For 10 point defects in crystals that contain scandium, maximum shift of a host atom, outward shift of the neighbours and defect formation energy were calculated with MACE-MPA-0, using MACE.

```
crystal,crystal structure,defect,max. shift of a host atom (Å),mean outward shift of neighbours (Å),defect formation energy (eV)
Sc2Si2O7,C2/m,"Sc vacancy, cell of 32 atoms",0.687,0.380,13.39
ScS,rock salt,"S vacancy, cell of 31 atoms",0.031,0.031,3.80
ScAu3,P6_3/mmc,"Au vacancy, cell of 23 atoms",0.086,-0.042,0.96
Y2ScAlO6,P-6m2,"O vacancy (next to 3 Sc), cell of 29 atoms",0.099,0.053,6.54
ScAlCu2O4,P-3m1,"O vacancy (next to 3 Al and 1 Cu), cell of 31 atoms",0.404,-0.048,5.51
ScAlBi2O6,R3,"O vacancy (next to 1 Al), cell of 29 atoms",0.429,0.283,4.55
ScCoTe,P-43m,"Co-on-Sc antisite (4-fold site), cell of 24 atoms",0.203,-0.055,2.74
YSc2InN4,I-4m2,"Sc vacancy (site 1 of 2), +2.25% biaxial strain in the (001) plane, cell of 31 atoms",0.200,0.175,7.56
ScTaO4,P2/c,"O vacancy (next to 2 Sc and 1 Ta), cell of 23 atoms",0.151,0.126,6.47
ScAl2InO6,R3,"Al vacancy (site 2 of 2), cell of 39 atoms",0.196,0.167,11.10
```

Where the defect formation energy is higher, the outward shift of the neighbours is usually larger too. An exception: the O vacancy in Y2ScAlO6 has a higher defect formation energy than the O vacancy in ScAlBi2O6 (6.54 eV against 4.55 eV), while its outward shift of the neighbours is smaller (0.053 Å against 0.283 Å). A further exception: the O vacancy in ScAlCu2O4 has a higher defect formation energy than the S vacancy in ScS, 5.51 eV against 3.80 eV, but its outward shift of the neighbours is smaller, −0.048 Å against 0.031 Å. The defects are neutral. Their energies refer to atoms exchanged with the pure elements.